We calculated the band gaps of 10 crystals of space group P3m1 that contain arsenic with WC in GPAW. The results are collected in the table. Structural relaxation was done separately, with r2SCAN, before these calculations. Unlike the other columns, the mean atomic mass requires no calculation beyond the formula.

```
crystal     band gap (eV)  mean atomic mass (u)
B3SbAs2               0.7                  50.7
AlGa2As2P             1.0                  57.9
B3AsP2                1.1                  28.2
LuZnCuAs2             0.0                  90.7
GaInAsN               0.0                  68.4
Al2Ga6AsP7            1.2                  47.8
Ga3In3AsP5            0.5                  65.3
Ga3InAs4              0.0                  78.0
Ga5InAs6              0.0                  76.1
Al3AsPN               0.0                  33.5
```

In general, the mean atomic mass is lower where the band gap is larger. AlGa2As2P and Al3AsPN run against this tendency. The band gap is 1.0 eV for AlGa2As2P and 0.0 eV for Al3AsPN, but the mean atomic mass of AlGa2As2P, 57.9 u, is higher than that of Al3AsPN, 33.5 u. Of the crystals in the table, 5 contain phosphorus. Their mean band gap is 0.8 eV, while the others average 0.1 eV.

The calculations leave open whether all of these crystals can be made. Some of them have only been proposed on paper.